# Table of densities of states near the Fermi level for crystals of space group P6_3/mmc

Calculations with LDA in Quantum ESPRESSO gave the densities of states near the Fermi level of 11 crystals of space group P6_3/mmc shown in the table. All structures had been relaxed beforehand using r2SCAN. Mean atomic masses are obtained from the formulas and are independent of the calculations.

\begin{tabular}{lrr}
\hline
crystal & DOS within 0.2 eV of the Fermi level (states/eV per atom) & mean atomic mass (u) \\
\hline
Sn & 0.06 & 118.71 \\
MgAg2Pb & 0.28 & 111.81 \\
InAg2 & 0.25 & 110.19 \\
Nb2PbC & 0.46 & 101.26 \\
Nb2SnC & 0.44 & 79.13 \\
Nb2GeC & 0.37 & 67.61 \\
Mo3C2 & 0.60 & 62.37 \\
CaCuAs & 0.15 & 59.52 \\
V2GeC & 0.66 & 46.63 \\
V2GaC & 0.58 & 45.90 \\
NiSi & 0.48 & 43.39 \\
\hline
\end{tabular}

Density of states near the Fermi level and mean atomic mass tend to move in opposite directions across the table. The tendency does not hold for Nb2PbC compared with CaCuAs. Although Nb2PbC has the higher density of states near the Fermi level (0.46 states/eV per atom, against 0.15 states/eV per atom for CaCuAs), its mean atomic mass of 101.26 u is higher than the 59.52 u of CaCuAs.